Band gap and volume per atom in crystals of space group C222 that contain carbon

I calculated the band gap and volume per atom of 10 crystals of space group C222 that contain carbon with PBEsol in VASP, and the table below lists the results. I did not calculate the mean atomic mass. It comes from the chemical formula alone.

\begin{tabular}{lrrr}
\hline
crystal & band gap (eV) & mean atomic mass (u) & volume per atom (Å³) \\
\hline
Si8SnC3 & 0.000 & 32 & 15.45 \\
Ge2Te6C & 0.000 & 103 & 38.20 \\
Ti8C3N & 0.000 & 36 & 12.86 \\
Ta4W4SiCN4 & 0.000 & 111 & 12.35 \\
Sn2Se6C & 0.000 & 80 & 32.97 \\
Sn2CO6 & 1.696 & 38 & 16.39 \\
SnC2O6 & 2.332 & 27 & 12.04 \\
Ge2CO6 & 3.451 & 28 & 13.09 \\
GeC2O6 & 4.284 & 21 & 10.49 \\
SiC2O6 & 6.520 & 16 & 9.86 \\
\hline
\end{tabular}

- On the whole, the band gap is smaller where the mean atomic mass is higher.
- Sn2CO6 does not fit this: its mean atomic mass is higher than that of Si8SnC3 (38 u against 32 u), yet its band gap is larger (1.696 eV against 0.000 eV).
- For the 5 entries that contain oxygen, the mean band gap comes to 3.657 eV, compared with 0.000 eV for all others.
- Along SiC2O6 6.520 eV, GeC2O6 4.284 eV, SnC2O6 2.332 eV, each step down the group lowers the band gap.

Measured band gaps are usually larger than those calculated with PBEsol.